I ran PET-OMAD-S calculations in UPET 0.3.1 for 9 crystals of space group P-4m2, and the table gives their basal-plane lattice thermal conductivity at 300 K and mean nearest-neighbour distance.

```
crystal,basal-plane lattice thermal conductivity at 300 K (W/(m K)),mean nearest-neighbour distance (Å)
HgZnTe2,1.8,2.69
In2AsP,38.1,2.58
GaInAs2,16.2,2.51
MgBeSe2,26.3,2.34
AlBAs2,84.1,2.22
MgZn3O4,32.1,1.97
ScAlN2,109.2,1.97
Al2Ga3InN6,75.5,1.94
AlBN2,120.2,1.69
```

Where the basal-plane lattice thermal conductivity at 300 K is higher, the mean nearest-neighbour distance is mostly smaller. In2AsP does not follow this: its basal-plane lattice thermal conductivity at 300 K is higher than that of MgBeSe2 (38.1 W/(m K) against 26.3 W/(m K)), yet its mean nearest-neighbour distance is larger (2.58 Å against 2.34 Å). At the top of the mean nearest-neighbour distance range is HgZnTe2 with 2.69 Å, and at the bottom is AlBN2 with 1.69 Å.